### Crystals of the CdI2 type compared by shortest interatomic distances

This table covers 6 crystals of the CdI2 type. Its columns hold the shortest interatomic distances, which we obtain from r2SCAN+rVV10 calculations in the unnamed code. The formula gives the mean atomic mass directly, independent of the calculations.

<table>
<tr><th>crystal</th><th>shortest distance (Å)</th><th>mean atomic mass (u)</th></tr>
<tr><td>SiTe2</td><td>2.71</td><td>94.43</td></tr>
<tr><td>BeI2</td><td>2.68</td><td>87.60</td></tr>
<tr><td>ZrS2</td><td>2.56</td><td>51.78</td></tr>
<tr><td>HfS2</td><td>2.54</td><td>80.87</td></tr>
<tr><td>TiS2</td><td>2.42</td><td>37.33</td></tr>
<tr><td>HfH2</td><td>2.02</td><td>60.17</td></tr>
</table>

The mean atomic mass and the shortest interatomic distance mostly go up together in this table. HfS2 and ZrS2 break the tendency. The mean atomic mass is higher for HfS2 (80.87 u, against 51.78 u), while the shortest interatomic distance is smaller for HfS2 (2.54 Å, against 2.56 Å). No steady trend in the shortest interatomic distance appears down the group: TiS2 2.42 Å, ZrS2 2.56 Å, HfS2 2.54 Å. The shortest interatomic distance is largest for SiTe2 and smallest for HfH2: 2.71 Å against 2.02 Å.